## Crystals that contain nickel and their net spin moment per atom and band gap

The calculations used PBE in GPAW and cover 6 crystals that contain nickel. For each, the table gives the net spin moment per atom and band gap. Before these calculations, the structures were relaxed with rev-vdW-DF2, which is a different method.

<table>
<tr><th>crystal</th><th>structure</th><th>net moment per atom (μB)</th><th>band gap (eV)</th></tr>
<tr><td>NiPS3</td><td>C2/m</td><td>0.00</td><td>0.5</td></tr>
<tr><td>TiNiCl6</td><td>R3</td><td>0.25</td><td>1.3</td></tr>
<tr><td>NiBr3</td><td>R-3</td><td>0.25</td><td>0.0</td></tr>
<tr><td>NiBr2</td><td>CdI2 type</td><td>0.66</td><td>0.6</td></tr>
<tr><td>MnNiP2S6</td><td>C2</td><td>0.30</td><td>0.3</td></tr>
<tr><td>FeNiSe2</td><td>P-4m2</td><td>0.39</td><td>0.0</td></tr>
</table>

NiBr2 shows the largest net spin moment per atom, 0.66 μB. At the other end, NiPS3 has the smallest net spin moment per atom, 0.00 μB. In this table, the net spin moment per atom and the band gap show no clear relation. Measured band gaps are usually larger than those obtained with PBE.